### Computed maximum gap near the Fermi level, change in volume per atom and distance to the site's neighbours, point defects in crystals that contain mercury

Entries: 12 point defects in crystals that contain mercury. Columns: maximum gap near the Fermi level, change in volume per atom and distance to the site's neighbours, as calculated with HISS in the unnamed code.

```
crystal       crystal structure                      defect  max. gap near the Fermi level (eV)  change in volume (%)  mean distance to neighbours (Å)
CuAgHgSiSe4                 I-4  Bi-doped, cell of 32 atoms                                 0.5                 2.090                             2.83
HgS                 zinc blende  Pb-doped, cell of 32 atoms                                 1.1                 2.039                             2.80
CdHg2Se2S                Cmc2_1  Te-doped, cell of 36 atoms                                 0.9                 1.807                             2.77
HgTe                zinc blende  Ca-doped, cell of 32 atoms                                 0.6                 1.692                             2.98
Zn3Hg2Se5                   R3m  Cd-doped, cell of 30 atoms                                 1.1                 1.469                             2.64
Ag2HgGeTe3S                  Cm  Se-doped, cell of 32 atoms                                 0.8                 0.810                             2.54
MgHg3Te4                  I-42m  Cd-doped, cell of 32 atoms                                 1.2                 0.025                             2.82
Cu2HgGeS4                Pmn2_1  Cd-doped, cell of 32 atoms                                 1.9                -0.038                             2.54
Cd5HgSe5S                    R3  Mg-doped, cell of 24 atoms                                 1.8                -0.723                             2.56
MgHgS2                       Cm  Zn-doped, cell of 32 atoms                                 2.5                -0.862                             2.35
Ag2HgSiSe2S2                 C2   O-doped, cell of 32 atoms                                 1.7                -1.762                             1.58
GaHgSbTe                    R3m                      25% Se                                 0.6                -2.082                             2.68
```

- The distance to the site's neighbours and the change in volume per atom tend to rise together, with some exceptions.
- Not every pair follows this. For GaHgSbTe with 25% Se the distance to the site's neighbours is 2.68 Å, for Se-doped Ag2HgGeTe3S it is 2.54 Å, yet the change in volume per atom of GaHgSbTe with 25% Se, at -2.082 %, is smaller than the 0.810 % of Se-doped Ag2HgGeTe3S.
- Likewise, Ca-doped HgTe has a larger distance to the site's neighbours than Pb-doped HgS (2.98 Å against 2.80 Å) while its change in volume per atom (1.692 %) is smaller than that of Pb-doped HgS (2.039 %).
- The distance to the site's neighbours is largest for Ca-doped HgTe and smallest for O-doped Ag2HgSiSe2S2, at 2.98 Å and 1.58 Å.